Table of electron affinity, minimum direct gap and ionisation energy for sheets that contain sulfur

For 14 sheets that contain sulfur, electron affinity, minimum direct gap and ionisation energy were calculated with r2SCAN+rVV10 in VASP and are given in the table. The structures used here came from an earlier relaxation with r2SCAN+D3(BJ).

| crystal | form | electron affinity (eV) | minimum direct gap (eV) | ionisation energy (eV) |
|---|---|---|---|---|
| ZrSnS4 | 3 layers | 6.398 | 1.228 | 6.910 |
| Zr2HfSnS8 | 2 layers | 5.610 | 1.564 | 6.848 |
| ZrHf2TiS8 | 2 layers | 5.649 | 0.921 | 6.570 |
| Zr3Se2S4 | 2 layers | 5.290 | 1.613 | 6.459 |
| Pt2SnS6 | single layer | 4.720 | 2.112 | 6.431 |
| Bi2S3 | 3 layers | 5.293 | 1.041 | 6.334 |
| ZrHf3Se3S5 | single layer | 5.183 | 1.143 | 6.243 |
| GaS | 3 layers | 3.696 | 2.407 | 5.980 |
| Cu2WS4 | 2 layers | 4.162 | 2.120 | 5.893 |
| MoSeS | single layer | 4.131 | 1.688 | 5.819 |
| PtSeS | 4 layers | 5.262 | 1.033 | 5.786 |
| Nb2SeS3Br4 | 2 layers | 4.245 | 1.551 | 5.779 |
| Sb2S3 | 3 layers | 4.122 | 1.669 | 5.616 |
| Bi2Te2S | turned 180°, Te over Te | 4.506 | 1.232 | 5.535 |

On the whole, a larger minimum direct gap went with a smaller electron affinity in this table. Zr2HfSnS8 and ZrHf3Se3S5 did not fit the tendency. Zr2HfSnS8 had the larger minimum direct gap, 1.564 eV against 1.143 eV, and still the larger electron affinity, 5.610 eV against 5.183 eV. Of the crystals listed, GaS had the largest minimum direct gap, 2.407 eV, and ZrHf2TiS8 the smallest minimum direct gap, 0.921 eV.